## Computed density and mean nearest-neighbour distance across crystals of space group R-3m that contain phosphorus

Calculated density and mean nearest-neighbour distance are given for 9 crystals of space group R-3m that contain phosphorus, using PET-OMat-S as implemented in UPET.

| crystal | density (g/cm³) | mean nearest-neighbour distance (Å) |
|---|---|---|
| Al2PN | 3.4 | 2.23 |
| Rb2Na2PCl | 2.0 | 2.97 |
| Al2PBr | 3.3 | 2.66 |
| Ga2SbP | 5.9 | 2.66 |
| Rh4AsP | 9.6 | 2.41 |
| MgGeP2 | 3.6 | 2.58 |
| LaTaP2Cl2 | 5.4 | 2.61 |
| K2PbP3 | 4.3 | 3.11 |
| Lu2BiP | 9.7 | 2.87 |

With 3.11 Å, the mean nearest-neighbour distance of K2PbP3 is the largest in the set. At the other end, Al2PN has 2.23 Å. Across these crystals, density does not follow mean nearest-neighbour distance in any evident way.